Calculated band gaps of 21 crystals of space group R-3m that contain indium. Method HSE06, program VASP 6.6.1. Before these calculations, all structures were relaxed with r2SCAN. Mean atomic mass: from the formula, not from the calculations.

| crystal | mean atomic mass (u) | band gap (eV) |
|---|---|---|
| In | 115 | 0.000 |
| InBiTe2 | 145 | 0.000 |
| GaInAs2 | 84 | 0.000 |
| In2TeSe | 109 | 0.000 |
| ScInTe2 | 104 | 0.000 |
| RbKInCuCl6 | 52 | 1.220 |
| GaIn3N4 | 59 | 1.308 |
| Y6ScInN8 | 50 | 1.350 |
| InAgO2 | 64 | 1.616 |
| LiInSe2 | 70 | 1.634 |
| GaInN2 | 53 | 1.702 |
| YSc2InN4 | 44 | 1.718 |
| YSc2In2N5 | 48 | 1.730 |
| Sc2AlIn2N5 | 42 | 2.594 |
| LiInS2 | 46 | 2.636 |
| YInN2 | 58 | 2.704 |
| Sc2GaIn2N5 | 46 | 2.811 |
| ScInN2 | 47 | 3.060 |
| Mg2GaIn3O8 | 42 | 3.617 |
| LiInO2 | 38 | 3.949 |
| Zn2Al3InO8 | 32 | 4.564 |

Mean atomic mass tends to fall as band gap rises in this table. For LiInSe2 the band gap is larger than for RbKInCuCl6 (1.634 eV, 1.220 eV), but the mean atomic mass is higher (70 u, 52 u).